Distance to the site's neighbours and change in volume per atom of point defects in crystals that contain indium

Each of the 13 point defects in crystals that contain indium in the table has its distance to the site's neighbours and change in volume per atom listed, as calculated with r2SCAN+rVV10 in the unnamed plane-wave code.

```
crystal       crystal structure                      defect  mean distance to neighbours (Å)  change in volume (%)
InS                        Pnnm  Ge-doped, cell of 32 atoms                             2.49                 4.800
Ga5InN6                    P3m1  Pb-doped, cell of 36 atoms                             2.27                 3.183
In7As4P3                     R3  Se-doped, cell of 28 atoms                             2.74                 2.205
Ga3InTeSe3                 P3m1  Sn-doped, cell of 32 atoms                             2.65                 1.401
In5As2P2N                   R3m                    12.5% Se                             2.70                 1.181
In3Sb2As                   Imm2  Se-doped, cell of 30 atoms                             2.77                 1.121
AlIn3N4                   P-43m  Ge-doped, cell of 32 atoms                             1.90                 0.861
ScAlIn3N5                   R3m   C-doped, cell of 30 atoms                             2.15                 0.847
Al3InAs3P                    Pm  Zn-doped, cell of 32 atoms                             2.43                −0.307
InAs                   wurtzite  Mg-doped, cell of 48 atoms                             2.59                −0.322
AlGa2InSbAs3                 Cm  Ge-doped, cell of 32 atoms                             2.52                −0.473
InCuSe2                   I-42d                      25% Be                             2.25                −0.493
InSb                zinc blende  As-doped, cell of 32 atoms                             2.67                −1.245
```

Ge-doped InS tops the table in change in volume per atom with 4.800 %, while As-doped InSb comes last with −1.245 %. The distances to the site's neighbours do not follow the changes in volume per atom in any recognisable pattern. A mean change in volume per atom of −0.199 % holds for the 3 crystals that contain antimony, compared with 1.336 % for the others.